For 18 point defects in crystals that contain zinc, we calculated the maximum atomic spin moment and gap between filled and empty levels with HSE06, using VASP. The results are collected in the table below. The calculations start from structures that had been relaxed with r2SCAN.

| crystal | crystal structure | defect | max. spin moment of an atom (μB) | gap between filled and empty levels (eV) |
|---|---|---|---|---|
| Cu2ZnSnS4 | I-4 | Pd-doped, cell of 32 atoms | 0.00 | 0.00 |
| ZnCdO2 | P3m1 | 4.17% N | 0.49 | 0.42 |
| ZnS | wurtzite | 12.5% Cr | 3.59 | 1.61 |
| Mg2Zn3O5 | Imm2 | 10% N | 0.56 | 2.03 |
| InGaZnO4 | R3m | Sr-doped, cell of 28 atoms | 0.09 | 0.00 |
| Mg3ZnO4 | P2/m | Cu-doped, cell of 32 atoms | 0.73 | 3.13 |
| MgZn3O4 | P3m1 | Cu-doped, cell of 32 atoms | 0.78 | 2.77 |
| ZnCr2O4 | I4_1/amd | Cr vacancy, cell of 27 atoms | 2.90 | 1.60 |
| ZnAg2SiO4 | Pc | As-doped, cell of 32 atoms | 0.23 | 0.84 |
| ZnSiN2 | I-42d | Li-doped, cell of 32 atoms | 0.16 | 0.00 |
| ZnTe | zinc blende | Rh-doped, cell of 32 atoms | 1.67 | 1.15 |
| ZnGaPS | R3m | Ga vacancy, cell of 27 atoms | 0.36 | 0.61 |
| MgZnGeO4 | Imma | Cu-doped, cell of 28 atoms | 0.77 | 2.85 |
| MgZn5Te3S3 | P3m1 | Zn-on-Te antisite (site 3 of 3), cell of 36 atoms | 0.23 | 0.00 |
| ZnO | zinc blende | Ni-doped, cell of 54 atoms | 1.72 | 1.38 |
| MgZnO2 | Pm | Zn vacancy (site 2 of 3), cell of 23 atoms | 0.53 | 0.65 |
| K4ZnP2 | R-3m | Zn vacancy, cell of 27 atoms | 0.00 | 0.60 |
| ZnGeN2 | R-3m | Ge vacancy, cell of 27 atoms | 0.34 | 0.00 |

A larger gap between filled and empty levels is mostly accompanied by a larger maximum atomic spin moment in this set, though not in every case. Cu-doped Mg3ZnO4 runs against this trend. Its gap between filled and empty levels is larger than that of the Cr vacancy in ZnCr2O4 (3.13 eV against 1.60 eV), yet its maximum atomic spin moment is smaller (0.73 μB against 2.90 μB).